### Minimum direct gaps across a set of crystals of two elements

The workflow computed minimum direct gaps for 10 crystals of two elements. It used PBE as the method and FLEUR MaX-R8.1 as the program. The results are collected in the following table. The calculations start from structures that had already been relaxed with r2SCAN. The mean atomic mass is fixed by the composition. The calculations play no part in it.

```
crystal,structure,mean atomic mass (u),minimum direct gap (eV)
NaS,P6_3/mmc,27.5,1.3
ScCl3,ReO3 type,37.8,3.2
SiGe,P-6m2,50.4,0.5
SnC,zinc blende,65.4,0.7
LiI,Cmcm,66.9,4.2
LiI,rock salt,66.9,4.3
ZnSe,zinc blende,72.2,1.3
Ag2S,Cmcm,82.6,1.2
OsP2,Pnnm,84.1,1.0
InI,Cmcm,120.9,1.3
```

The minimum direct gap does not follow the mean atomic mass in any clear way here. For LiI (rock salt), the minimum direct gap is 4.3 eV. No other crystal in the table reaches this value. At the other end, SiGe has the smallest minimum direct gap, 0.5 eV. Averaged over the 3 crystals that contain iodine, the minimum direct gap is 3.3 eV. Averaged over the others, it is 1.3 eV.